Crystals of space group P4/mmm that contain nitrogen and their formation energy and mean nearest-neighbour distance

I ran 15 crystals of space group P4/mmm that contain nitrogen through VASP 6.6.1 at the r2SCAN level. The table gives their formation energy and mean nearest-neighbour distance.

<table>
<tr><th>crystal</th><th>formation energy (eV/atom)</th><th>mean nearest-neighbour distance (Å)</th></tr>
<tr><td>ZrTi3Nb2N6</td><td>-1.6807</td><td>2.1204</td></tr>
<tr><td>HfNb2N3</td><td>-1.4416</td><td>2.1968</td></tr>
<tr><td>BaNa2BrN</td><td>-0.8211</td><td>2.6755</td></tr>
<tr><td>Na4MnSN2</td><td>-0.3760</td><td>2.2660</td></tr>
<tr><td>LaInN2</td><td>-0.6236</td><td>2.4887</td></tr>
<tr><td>Na4OsSN2</td><td>-0.4752</td><td>2.3086</td></tr>
<tr><td>ZrVN2</td><td>-1.5714</td><td>2.2178</td></tr>
<tr><td>Ca2MgPN</td><td>-1.1123</td><td>2.4066</td></tr>
<tr><td>LaMgNO</td><td>-1.9639</td><td>2.3361</td></tr>
<tr><td>Al5InN6</td><td>-1.1095</td><td>1.9876</td></tr>
<tr><td>Zn3BN3</td><td>-0.1579</td><td>1.7412</td></tr>
<tr><td>Y3InPN3</td><td>-1.1864</td><td>2.4576</td></tr>
<tr><td>ZrGeN2</td><td>-0.6098</td><td>2.2861</td></tr>
<tr><td>CaMg2SbN</td><td>-0.9179</td><td>2.4201</td></tr>
<tr><td>Na4ReSN2</td><td>-0.5240</td><td>2.3213</td></tr>
</table>

Zn3BN3 has the highest formation energy, at -0.1579 eV/atom. LaMgNO has the lowest, at -1.9639 eV/atom. Sorting by mean nearest-neighbour distance doesn't put the formation energies in any clear order. The mean formation energy is -0.4584 eV/atom for the 3 crystals that contain sulfur. For all others it is -1.0997 eV/atom. A similar mean nearest-neighbour distance doesn't mean a similar formation energy. Na4OsSN2 has 2.3086 Å and LaMgNO has 2.3361 Å, yet their formation energies are -0.4752 eV/atom and -1.9639 eV/atom.